**Table of change in volume per atom, substitution energy and distance to the site's neighbours for mercury-doped crystals**

This table covers 16 mercury-doped crystals. The change in volume per atom, substitution energy and distance to the site's neighbours shown for each were calculated with HSE06, with the unnamed plane-wave code as the code.

```
crystal      crystal structure                      defect  change in volume (%)  substitution energy (eV)  mean distance to neighbours (Å)
ZnAg2I4                 Pmn2_1  Hg-doped, cell of 28 atoms                 1.356                     0.991                             2.82
TaAl3                   I4/mmm  Hg-doped, cell of 36 atoms                 1.318                     1.482                             2.86
Cu3AsS4                 Pmn2_1  Hg-doped, cell of 32 atoms                 3.025                     1.567                             2.56
Al5Mo                     R-3c  Hg-doped, cell of 48 atoms                 0.987                     1.126                             2.85
CdSe                  wurtzite  Hg-doped, cell of 36 atoms                 0.095                     0.927                             2.67
In2Au             antifluorite  Hg-doped, cell of 24 atoms                 0.324                     0.422                             2.90
Al3Ni2                   P-3m1  Hg-doped, cell of 30 atoms                 1.611                     1.688                             2.74
NbAl3                   I4/mmm  Hg-doped, cell of 36 atoms                 1.023                     1.349                             2.86
ZnCdSi2As4                 I-4  Hg-doped, cell of 64 atoms                 0.637                     0.806                             2.63
TiZnO3                     R-3  Hg-doped, cell of 40 atoms                 2.311                     3.272                             2.32
ZnCN2                    I-42d  Hg-doped, cell of 48 atoms                 2.260                     2.451                             2.26
CdTe                  wurtzite  Hg-doped, cell of 36 atoms                 0.016                     0.664                             2.84
La2MgZn3Al4              P-4m2  Hg-doped, cell of 30 atoms                 1.057                     0.213                             2.69
In2Si2O7                  C2/m  Hg-doped, cell of 33 atoms                 1.111                     5.436                             2.30
In2Pt             antifluorite  Hg-doped, cell of 24 atoms                 0.104                     0.734                             2.82
Al2GaCo3                P4/mmm  Hg-doped, cell of 24 atoms                 2.867                     2.394                             2.57
```

The substitution energy and the change in volume per atom mostly move together here. A crystal with a higher substitution energy usually also has a larger change in volume per atom. One exception is Hg-doped CdSe compared with Hg-doped La2MgZn3Al4: Hg-doped CdSe has the higher substitution energy of the two (0.927 eV against 0.213 eV), yet its change in volume per atom is smaller (0.095 % against 1.057 %). On average, the change in volume per atom is 0.249 % for the 3 crystals that contain cadmium and 1.489 % for all others. Looking at the change in volume per atom, Hg-doped Cu3AsS4 comes out on top with 3.025 %, and Hg-doped CdTe comes last with 0.016 %. All defects here are neutral. Their energies assume atoms are exchanged with the pure elements.